**Computed ionisation energy, electron affinity and band gap for a set of films that contain silicon**

The following table reports calculated ionisation energy, electron affinity and band gap for 6 films that contain silicon. The calculations were made with AM05, and SIESTA was used throughout. These calculations start from structures that had been relaxed with PBE.

<table>
<tr><th>crystal</th><th>crystal structure</th><th>film</th><th>ionisation energy (eV)</th><th>electron affinity (eV)</th><th>band gap (eV)</th></tr>
<tr><td>TiSi3C4(11-20)</td><td>P3m1</td><td>6.3 Å</td><td>4.678</td><td>3.65</td><td>1.0</td></tr>
<tr><td>Si2Ge(001)</td><td>C2/c</td><td>6.5 Å, H-capped</td><td>4.547</td><td>3.42</td><td>1.1</td></tr>
<tr><td>ZnSiO3(100)</td><td>C2/m</td><td>11.8 Å</td><td>6.225</td><td>4.93</td><td>1.3</td></tr>
<tr><td>Si2GeSn(11-20)</td><td>P3m1</td><td>6.1 Å, H-capped</td><td>4.916</td><td>3.03</td><td>1.9</td></tr>
<tr><td>SiC(10-10)</td><td>P6_3mc</td><td>8.1 Å, H-capped</td><td>4.940</td><td>2.27</td><td>2.7</td></tr>
<tr><td>SiO2(110)</td><td>I-4</td><td>18.8 Å</td><td>8.140</td><td>4.19</td><td>3.9</td></tr>
</table>

Of the crystals in the table, SiO2(110) has the highest ionisation energy, at 8.140 eV, and Si2Ge(001) the lowest, at 4.547 eV. In general, a larger band gap is accompanied by a higher ionisation energy, though the relation is not strict. An exception is found in Si2Ge(001) and TiSi3C4(11-20). The band gap of Si2Ge(001) is larger (1.1 eV against 1.0 eV), but its ionisation energy, at 4.547 eV, is lower than that of TiSi3C4(11-20), at 4.678 eV.